Table of effective electron mass and minimum direct gap for crystals that contain germanium

This table holds calculated values of the effective electron mass and minimum direct gap for 13 crystals that contain germanium. All calculations used WC and were run in SIESTA. The crystal structures were relaxed beforehand with PBEsol, a different method from the one used for these values.

\begin{tabular}{lrrr}
\hline
crystal & structure & electron mass (mₑ) & minimum direct gap (eV) \\
\hline
Sc2SiGeO7 & Cm & 2.2 & 4.55 \\
ZrGeO4 & P4/nbm & 1.0 & 3.58 \\
GePb3O5 & I4/mcm & 1.0 & 1.76 \\
Ge2CO6 & C2 & 0.6 & 3.71 \\
Y2SiGeO7 & Cm & 0.5 & 4.48 \\
Si3GeO8 & C2/m & 0.5 & 3.69 \\
Al2SiGeO7 & Cm & 0.4 & 3.53 \\
SiGeO4 & I4\_1md & 0.4 & 2.82 \\
Ga2SiGeO7 & Cm & 0.3 & 3.01 \\
Si4GeC5 & R3m & 0.3 & 2.61 \\
MgGeO3 & C2/m & 0.3 & 2.40 \\
Si2GeSn3N8 & Imm2 & 0.2 & 0.85 \\
ZrGe2N4 & R3m & 0.1 & 0.86 \\
\hline
\end{tabular}

Of all entries, Sc2SiGeO7 has the largest effective electron mass (2.2 mₑ), while ZrGe2N4 has the smallest (0.1 mₑ). The minimum direct gap and the effective electron mass broadly follow each other in this table: where one is larger, the other is mostly larger. An example that does not fit is Al2SiGeO7, whose minimum direct gap (3.53 eV) is larger than that of GePb3O5 (1.76 eV), although its effective electron mass (0.4 mₑ) is smaller than that of GePb3O5 (1.0 mₑ). Splitting the table helps here: 10 crystals contain oxygen, with a mean effective electron mass of 0.7 mₑ, while the other crystals average 0.2 mₑ. Compare Sc2SiGeO7 (minimum direct gap 4.55 eV, effective electron mass 2.2 mₑ) with Y2SiGeO7 (minimum direct gap 4.48 eV, effective electron mass 0.5 mₑ): close in the first, clearly apart in the second.